Table of distance to the site's neighbours and change in volume per atom for point defects in crystals that contain carbon

This table holds the distance to the site's neighbours and change in volume per atom that I calculated for 9 point defects in crystals that contain carbon. The calculations were done with SevenNet-l3i5 in SevenNet.

| crystal | crystal structure | defect | mean distance to neighbours (Å) | change in volume (%) |
|---|---|---|---|---|
| Zr4MoC5 | R-3m | 20% Se | 2.80 | 11.91 |
| BAsC2 | Pmm2 | 12.5% O, +1% biaxial strain in the (100) plane | 2.06 | 5.75 |
| WSiC2 | R3m | 12.5% P | 2.20 | 5.69 |
| LaB5C | P4mm | Si-doped, cell of 28 atoms | 1.90 | 4.36 |
| ZnAl3C3 | R3m | 25% Cd | 2.36 | 1.94 |
| GeC | P3m1 | 5% Sb | 2.12 | 1.73 |
| HfC | P6_3mc | B-doped, cell of 32 atoms | 2.38 | 0.25 |
| ZrTaCN | R3m | 14.3% Nb, +4.5% biaxial strain in the (0001) plane | 2.32 | 0.12 |
| In2TeC | R3m | 12.5% Zn | 2.22 | -0.28 |

I find the largest change in volume per atom for Zr4MoC5 with 20% Se (11.91 %) and the smallest for In2TeC with 12.5% Zn (-0.28 %). Comparing the change in volume per atom with the distance to the site's neighbours, I find no consistent pattern.